We calculated the band gap, effective hole mass and effective electron mass of 7 crystals of space group I4mm that contain oxygen. The method was PBEsol, and the runs were done in VASP.

| crystal | band gap (eV) | hole mass (mₑ) | electron mass (mₑ) |
|---|---|---|---|
| Ba3HfGeO7 | 2.48 | 4.457 | 0.61 |
| SrYGaO4 | 3.70 | 1.661 | 0.56 |
| Sr3HfGeO7 | 2.72 | 1.449 | 0.52 |
| Ca3HfGeO7 | 2.92 | 1.285 | 0.53 |
| HfSnPb3O7 | 2.04 | 0.792 | 0.47 |
| HfTiSn2Pb4O12 | 2.21 | 0.760 | 0.38 |
| Ba4BiPO | 0.47 | 0.222 | 0.17 |

- Ba3HfGeO7 has the largest effective electron mass here, 0.61 mₑ. Ba4BiPO has the smallest, 0.17 mₑ.
- Now compare the effective electron mass with the effective hole mass. Crystals whose effective electron mass is larger mostly have a larger effective hole mass too. This is a tendency, not a strict rule.
- Not every pair follows this. For Ca3HfGeO7, the effective electron mass is 0.53 mₑ, above the 0.52 mₑ of Sr3HfGeO7. But the effective hole mass of Ca3HfGeO7 is 1.285 mₑ, which is smaller than the 1.449 mₑ of Sr3HfGeO7.